The table lists electron affinity and ionisation energy for 11 sheets that contain zirconium. All values were calculated at the HSE03 level with VASP. The geometries come from an earlier relaxation with PBE.

```json
[
  {"crystal": "Zr2Se3S", "electron affinity (eV)": 5.4, "ionisation energy (eV)": 6.91},
  {"crystal": "ZrSn3SeS7", "electron affinity (eV)": 5.8, "ionisation energy (eV)": 7.02},
  {"crystal": "ZrHfTiS6", "electron affinity (eV)": 5.2, "ionisation energy (eV)": 6.69},
  {"crystal": "ZrPtSe4", "electron affinity (eV)": 4.9, "ionisation energy (eV)": 5.51},
  {"crystal": "ZrSn2S6", "electron affinity (eV)": 5.6, "ionisation energy (eV)": 7.17},
  {"crystal": "Zr3Se5S", "electron affinity (eV)": 5.0, "ionisation energy (eV)": 6.13},
  {"crystal": "ZrSnS4", "electron affinity (eV)": 6.2, "ionisation energy (eV)": 7.12},
  {"crystal": "ZrTiSnS6", "electron affinity (eV)": 5.8, "ionisation energy (eV)": 6.92},
  {"crystal": "ZrHf3Se8", "electron affinity (eV)": 4.9, "ionisation energy (eV)": 6.02},
  {"crystal": "ZrTiPtS6", "electron affinity (eV)": 5.0, "ionisation energy (eV)": 6.55},
  {"crystal": "ZrSnSe3S", "electron affinity (eV)": 6.3, "ionisation energy (eV)": 6.43}
]
```

A larger electron affinity mostly goes with a higher ionisation energy here. Compare ZrSnSe3S (electron affinity 6.3 eV, ionisation energy 6.43 eV) with ZrSn2S6 (electron affinity 5.6 eV, ionisation energy 7.17 eV). Here the crystal with the larger electron affinity has the lower ionisation energy.